This memo covers 11 crystals that contain aluminium. For each one the table gives the volume per atom, elastic constant C44 and Debye temperature, calculated with MACE-MPA-0 in MACE.

| crystal | structure | volume per atom (Å³) | C44 (GPa) | elastic Debye temperature (K) |
|---|---|---|---|---|
| AlInO3 | P6_3/mmc | 11.228 | 115.27 | 585.73 |
| NbAl5Ni4 | P4/mmm | 12.890 | 124.00 | 511.15 |
| Al3NiRhRu | P4mm | 13.090 | 107.30 | 531.36 |
| AlGa3In4N8 | P-4 | 13.539 | 90.85 | 445.70 |
| TiAl3Co2 | P-3m1 | 13.681 | 50.94 | 422.88 |
| TiAl2Co | R3m | 14.448 | 35.35 | 277.72 |
| ThAl8Fe4 | I4/mmm | 15.015 | 59.03 | 484.07 |
| NbAl2Ir | I-4m2 | 15.465 | 55.36 | 329.13 |
| TiAl3 | I4/mmm | 15.573 | 96.42 | 661.52 |
| Al3Ag | Cu3Au type | 16.685 | 5.93 | 203.56 |
| GdAl3Ni | I4mm | 18.173 | 54.88 | 381.93 |

The data show a positive link between elastic constant C44 and Debye temperature, although some crystals may not follow it. An example against the trend: NbAl5Ni4 has a higher elastic constant C44 than TiAl3, 124.00 GPa compared with 96.42 GPa, and still a lower Debye temperature, 511.15 K compared with 661.52 K. Taking only the 3 crystals that contain nickel, I get a mean elastic constant C44 of 95.39 GPa, compared with 63.64 GPa for all other entries. Of all entries, NbAl5Ni4 shows the highest elastic constant C44 (124.00 GPa), while Al3Ag shows the lowest elastic constant C44 (5.93 GPa).